This table contains calculated minimum optical phonon frequency and bulk modulus for 14 crystals that contain antimony. Method: AM05. Program: SIESTA 5.4.2.

<table>
<tr><th>crystal</th><th>structure</th><th>min. optical phonon at Γ (cm⁻¹)</th><th>bulk modulus (GPa)</th></tr>
<tr><td>InSb</td><td>wurtzite</td><td>31.4</td><td>41</td></tr>
<tr><td>GaIn2Sb3</td><td>P3m1</td><td>33.0</td><td>43</td></tr>
<tr><td>AlGaIn2Sb4</td><td>P-42m</td><td>41.7</td><td>40</td></tr>
<tr><td>In4Sb3P</td><td>P-43m</td><td>42.2</td><td>45</td></tr>
<tr><td>GaInSb2</td><td>P-4m2</td><td>46.0</td><td>44</td></tr>
<tr><td>Ga2InSb3</td><td>Imm2</td><td>47.1</td><td>47</td></tr>
<tr><td>In2SbP</td><td>P-4m2</td><td>49.3</td><td>49</td></tr>
<tr><td>Ta2SbPS2</td><td>Cm</td><td>63.3</td><td>89</td></tr>
<tr><td>Ga2SbP</td><td>P-4m2</td><td>68.7</td><td>61</td></tr>
<tr><td>GaCu6Sb</td><td>Pmm2</td><td>91.1</td><td>136</td></tr>
<tr><td>Al2SbP</td><td>P-4m2</td><td>95.2</td><td>65</td></tr>
<tr><td>Li2TaSbO6</td><td>R-3</td><td>99.6</td><td>144</td></tr>
<tr><td>InCu2Sb</td><td>P-6m2</td><td>112.6</td><td>87</td></tr>
<tr><td>K2TaSbO6</td><td>Fm-3m</td><td>131.0</td><td>169</td></tr>
</table>

Where the bulk modulus is higher, the minimum optical phonon frequency is mostly higher as well. An exception is Ta2SbPS2: its bulk modulus is higher than that of Al2SbP (89 GPa against 65 GPa), but its minimum optical phonon frequency is lower (63.3 cm⁻¹ against 95.2 cm⁻¹).

The comparison of GaCu6Sb with InCu2Sb is also not in line with the tendency: GaCu6Sb has the higher bulk modulus of the two (136 GPa for GaCu6Sb, 87 GPa for InCu2Sb), and nevertheless its minimum optical phonon frequency is lower (91.1 cm⁻¹ for GaCu6Sb, 112.6 cm⁻¹ for InCu2Sb). The 8 crystals that contain indium have a mean minimum optical phonon frequency of 50.4 cm⁻¹, the remaining ones a mean of 91.5 cm⁻¹. Replacing one element by the next member of its group lowers the minimum optical phonon frequency at every step: Al2SbP 95.2 cm⁻¹, Ga2SbP 68.7 cm⁻¹, In2SbP 49.3 cm⁻¹.